Calculations with GLLB-SC in GPAW provide the band gaps of the 13 crystals of space group C2/m that contain oxygen compiled below. The calculations used structures previously relaxed with PBEsol. The column for mean atomic mass is derived from the formula and does not depend on the calculations.

```
crystal,mean atomic mass (u),band gap (eV)
MgSiO3,20,8.13
Si3GeO8,24,6.40
LiNbO3,30,6.12
In2Si2O7,36,5.57
KSc2CuO4,32,4.97
Li2CdSiO4,27,4.56
Ga2O3,37,4.55
SiGe3O8,31,4.38
Ti4Pb2O9F2,46,4.13
CaV2O6,26,4.06
GaInO3,47,3.89
TaInN2O,68,2.02
CdCu2SnO4,53,1.28
```

Among the entries, the largest band gap belongs to MgSiO3, at 8.13 eV, and the smallest to CdCu2SnO4, at 1.28 eV. Crystals with a larger band gap tend to have a lower mean atomic mass.

Comparing In2Si2O7 with CaV2O6 gives a counterexample. The band gap of In2Si2O7 (5.57 eV) exceeds that of CaV2O6 (4.06 eV), while the mean atomic mass of In2Si2O7 (36 u) is higher than that of CaV2O6 (26 u). With almost equal band gap, 4.13 eV for Ti4Pb2O9F2 and 4.06 eV for CaV2O6, the two crystals still differ markedly in mean atomic mass, at 46 u and 26 u.